# Electron affinity, ionisation energy and band gap of films with (010) faces that contain nitrogen

What follows is a table of electron affinity, ionisation energy and band gap for 10 films with (010) faces that contain nitrogen, computed with LDA in CP2K. The crystal structures themselves had been relaxed beforehand with a different method, r2SCAN.

```
crystal         crystal structure    film  electron affinity (eV)  ionisation energy (eV)  band gap (eV)
Ti2N2O(010)                    Cc   5.1 Å                    4.67                   6.278           1.61
Ga3AlN4(010)                   Cm   4.7 Å                    4.41                   5.792           1.38
Al2GaInN4(010)                 Cm   8.1 Å                    4.27                   5.756           1.49
AlGa3P2N2(010)                 Cm   8.8 Å                    4.18                   5.522           1.34
AlGa3PN3(010)                  Cm   8.3 Å                    4.11                   5.303           1.19
Al2AsN(010)                    Cm   8.9 Å                    4.05                   4.532           0.48
Sc5GaN6(010)                 C2/m  14.1 Å                    3.34                   3.798           0.46
MgCd2C3N6(010)               C2/m   5.2 Å                    3.24                   5.319           2.08
AlB2N3(010)                    Cc  12.1 Å                    3.13                   5.566           2.44
KCSN(010)                    Pbcm  13.1 Å                    1.98                   6.035           4.06
```

Ti2N2O(010) has the highest ionisation energy in the table, at 6.278 eV. The lowest ionisation energy belongs to Sc5GaN6(010), at 3.798 eV. There is a tendency for a higher ionisation energy to go with a larger band gap. It is a tendency, not a strict rule. Compare Ga3AlN4(010) with MgCd2C3N6(010): the ionisation energy is 5.792 eV for Ga3AlN4(010) and 5.319 eV for MgCd2C3N6(010), so Ga3AlN4(010) has the higher ionisation energy. Even so, its band gap of 1.38 eV is smaller than the 2.08 eV of MgCd2C3N6(010).